This table holds 10 crystals of space group Pmmm. For each one it gives the Young's modulus, bulk modulus, formation energy and density, as calculated with PET-OMat-S in UPET 0.3.1.

```
crystal,Young's modulus (GPa),bulk modulus (GPa),formation energy (eV/atom),density (g/cm³)
K3NaH4,27.60,15,-0.190,1.434
Ti2AlSb,99.78,104,-0.303,5.689
Be3BiN,110.39,94,0.027,6.353
ErTiC4,275.93,183,0.121,7.717
NiCuAgSn,93.52,113,0.011,9.425
Fe2PdRu,214.00,120,0.106,10.093
Al4NiPtIrRu,222.06,191,-0.838,10.115
MnFe3Ni2Pt2,187.78,126,-0.125,11.823
Ni3Au,152.12,179,0.084,12.298
In2Pt10AsP,155.55,190,-0.391,16.446
```

- In2Pt10AsP has the highest density in the table, 16.446 g/cm³. K3NaH4 has the lowest, 1.434 g/cm³.
- The table shows a trend. When the density is higher, the bulk modulus is mostly higher too.
- Compare Fe2PdRu and ErTiC4: density 10.093 g/cm³ and 7.717 g/cm³, bulk modulus 120 GPa and 183 GPa. Here the crystal with the higher density has the lower bulk modulus, against the trend.
- The density is almost equal for Fe2PdRu (10.093 g/cm³) and Al4NiPtIrRu (10.115 g/cm³). The bulk modulus is not: 120 GPa for Fe2PdRu, 191 GPa for Al4NiPtIrRu.
- The mean density is 12.795 g/cm³ for the 3 crystals that contain platinum, and 7.573 g/cm³ for the rest.